The following table holds minimum direct gap and effective electron mass of 10 crystals that contain tantalum, as computed with PW91 in SIESTA 5.4.2. The structures come from an earlier relaxation with PBEsol, a different method from the one used here. The mean atomic mass follows from the formula of each crystal and is no output of the calculations.

| crystal | structure | minimum direct gap (eV) | electron mass (mₑ) | mean atomic mass (u) |
|---|---|---|---|---|
| TaNbAl2O8 | Cm | 3.8 | 1.42 | 38 |
| Li2TaNbO6 | R-3 | 3.0 | 0.61 | 38 |
| LaTaSi2O8 | I-4m2 | 3.2 | 2.18 | 42 |
| ScTaO4 | Cmc2_1 | 3.4 | 2.10 | 48 |
| TaNbCu2O6 | R-3 | 0.6 | 0.55 | 50 |
| CsLiTaNbO6 | R3m | 2.7 | 1.03 | 51 |
| Ba2ScTaO6 | P4/mmm | 1.2 | 0.43 | 60 |
| Ta2O5 | Pmm2 | 2.6 | 0.57 | 63 |
| Ta2O5 | Pmmn | 2.7 | 0.41 | 63 |
| TaCuS3 | Pnma | 0.4 | 0.84 | 68 |

For the minimum direct gap, TaNbAl2O8 leads the table with 3.8 eV, and TaCuS3 comes last with 0.4 eV. The minimum direct gap and the mean atomic mass tend to move in opposite directions: a larger minimum direct gap usually comes with a lower mean atomic mass. Not every pair follows the pattern. For Ta2O5 (Pmmn) and TaNbCu2O6, the minimum direct gaps are 2.7 eV and 0.6 eV, so Ta2O5 (Pmmn) has the larger minimum direct gap, yet the mean atomic masses are 63 u and 50 u, and the mean atomic mass of Ta2O5 (Pmmn) is the higher one.